Here are 13 crystals with the Heusler structure together with their linear thermal expansion coefficient at 300 K, Debye temperature and Grüneisen parameter. These values are calculated, not measured: the method is PET-OMAD-S, and the program is UPET 0.3.1.

```
crystal  linear thermal expansion at 300 K (×10⁻⁶/K)  elastic Debye temperature (K)  Grüneisen parameter at 300 K
ScGaNi2                                        14.63                         347.37                         2.059
Y2AgAu                                         15.61                         220.33                         2.067
LuInCu2                                        18.19                         246.42                         2.173
YInAu2                                         17.00                         178.28                         2.557
ScAlAu2                                        17.24                         197.81                         2.664
ZrAlNi2                                        13.46                         320.46                         2.192
HfAlPd2                                        13.34                         199.95                         2.557
AlGaRu2                                         9.51                         443.59                         2.058
LiIn2Pt                                        16.70                         211.56                         2.089
YAlAg2                                         19.20                         191.51                         2.390
TiAlNi2                                        12.73                         457.95                         2.040
HfAlNi2                                        11.73                         308.60                         1.965
MgNi2Sn                                        16.27                         349.53                         2.140
```

Here the two properties run against each other: where the Grüneisen parameter is larger, the Debye temperature is usually lower. An exception appears with ZrAlNi2 and Y2AgAu. Although ZrAlNi2 has the larger Grüneisen parameter (2.192 against 2.067), its Debye temperature of 320.46 K is higher than the 220.33 K of Y2AgAu.